## The minimum direct gap and effective electron mass of crystals that contain oxygen

The table lists the minimum direct gap and effective electron mass of 9 crystals that contain oxygen, calculated with PBEsol in CP2K. Prior relaxation of the structures used r2SCAN.

\begin{tabular}{lrr}
\hline
crystal & minimum direct gap (eV) & electron mass (mₑ) \\
\hline
TaNbV2O10 (Pm) & 1.9 & 1.377 \\
KScSn2O6 (Amm2) & 1.9 & 0.221 \\
Ba3Zr2TiO9 (P4/mmm) & 2.0 & 0.679 \\
HfSn3O8 (C222) & 2.4 & 0.314 \\
LaMgAlO4 (Aem2) & 2.4 & 0.407 \\
ScAlIn2O6 (R3) & 2.5 & 0.316 \\
BaHf2SnO6 (Pmm2) & 3.2 & 0.866 \\
LaYMgO4 (Aem2) & 3.8 & 0.940 \\
Al2O3 (Pbcn) & 5.5 & 0.361 \\
\hline
\end{tabular}

Across these crystals, the effective electron mass does not follow the minimum direct gap in any evident way. For the 3 crystals that contain aluminium, the effective electron mass averages 0.361 mₑ, compared with 0.733 mₑ for the rest.